The table below lists the mean nearest-neighbour distance, band gap and minimum optical phonon frequency of 8 crystals of space group Fm-3m. I calculate all values with PBEsol in VASP.

```
crystal     mean nearest-neighbour distance (Å)  band gap (eV)  min. optical phonon at Γ (cm⁻¹)
Rb2TaNbO6                                  2.18            1.7                           -164.1
ZrSnPb2O6                                  2.22            2.5                           -171.4
Mg2ZrPbO6                                  2.21            0.7                           -303.5
AlRe3                                      2.65            0.0                             88.7
Mg2NbAlO6                                  2.02            1.7                           -309.9
Na2InAgF6                                  2.30            0.8                           -131.9
Cs2NaLuCl6                                 2.81            5.4                             12.4
Sr2OsH6                                    1.94            2.3                            132.4
```

In this table, the minimum optical phonon frequency does not follow the mean nearest-neighbour distance in any clear way. The minimum optical phonon frequency ranges from -309.9 cm⁻¹ for Mg2NbAlO6 up to 132.4 cm⁻¹ for Sr2OsH6. The mean minimum optical phonon frequency is -237.2 cm⁻¹ among the crystals that contain oxygen (there are 4) and 25.4 cm⁻¹ among the others.

A negative phonon frequency in this table stands for an imaginary frequency. It indicates that the structure does not remain stable in this form.